### Calculated degree of spin polarisation near the Fermi level and maximum atomic spin moment of crystals that contain nitrogen

Here we look at 9 crystals that contain nitrogen. For each one, the degree of spin polarisation near the Fermi level and maximum atomic spin moment were calculated with PBEsol, using SIESTA. Note for beginners: the structures were not relaxed with the same method. That step was done beforehand with PBE.

| crystal | structure | degree of spin polarisation (%) | max. spin moment of an atom (μB) |
|---|---|---|---|
| Nb2VCN2 | P-3m1 | 23.42 | 0.676 |
| TiIn3N4 | Pm-3m | 80.48 | 0.786 |
| Nb4VN5 | I4/mmm | 17.98 | 1.198 |
| NbCrN2 | P3m1 | 9.18 | 1.710 |
| AlFe6AsN2 | I-42m | 11.72 | 1.731 |
| HfTi2Cr2N5 | R3m | 14.56 | 2.205 |
| ZrTi2Cr2N5 | R3m | 16.39 | 2.220 |
| ZrTiCrN3 | Imm2 | 15.91 | 2.322 |
| Cr4MoN5 | R-3m | 61.47 | 2.595 |

For these crystals, the degree of spin polarisation near the Fermi level and the maximum atomic spin moment do not appear to be related in any clear way. Of the crystals in the table, TiIn3N4 has the highest degree of spin polarisation near the Fermi level, at 80.48 %, and NbCrN2 has the lowest, at 9.18 %. A calculation like this says nothing about whether all of these crystals can be made. Some exist only on paper.